## Density and mean nearest-neighbour distance for a set of crystals of two elements

For 19 crystals of two elements, we calculated the density and mean nearest-neighbour distance with PBEsol, using VASP, and collect the results in the following table. Unlike the other columns, the mean atomic mass does not come from the calculations but simply from the formula.

```
crystal             density (g/cm³)  mean atomic mass (u)  mean nearest-neighbour distance (Å)
ScCd4 (I4/m)                   7.91                  98.9                                2.958
Al7Rh (Pmmm)                   3.98                  36.5                                2.684
Co2N3 (P-3m1)                  6.60                  32.0                                1.655
SnSe2 (I4/m)                   4.97                  92.2                                2.687
BaSn (Cmcm)                    5.59                 128.0                                3.271
TiGe (R-3m)                    6.33                  60.2                                2.723
PtAs (NiAs type)              12.76                 135.0                                2.614
ZrN (rock salt)                7.40                  52.6                                2.277
TiSe (CsCl type)               6.69                  63.4                                2.734
K2Se3 (Cmc2_1)                 3.58                  63.0                                2.764
EuCd (R-3m)                    7.37                 132.2                                3.313
Cu2F3 (R-3c)                   5.32                  36.8                                2.062
ZrO2 (P4_2/nmc)                6.15                  41.1                                2.077
TaI4 (P4/mcc)                  5.19                 137.7                                2.907
Hf2C (CdI2 type)              12.73                 123.0                                2.254
Li2Si (R-3m)                   1.42                  14.0                                2.496
MgAu3 (Cu3Au type)            15.10                 153.8                                2.881
ZnGa (WC type)                 6.92                  67.6                                2.725
Si4Sn (C2/m)                   3.41                  46.2                                2.389
```

Looking down the table, one sees that the mean atomic mass mostly follows the mean nearest-neighbour distance: crystals with a larger mean nearest-neighbour distance usually have a higher mean atomic mass. The trend does not hold for TiGe and Hf2C. Although TiGe has the larger mean nearest-neighbour distance of the two (2.723 Å against 2.254 Å), its mean atomic mass is lower than that of Hf2C (60.2 u against 123.0 u).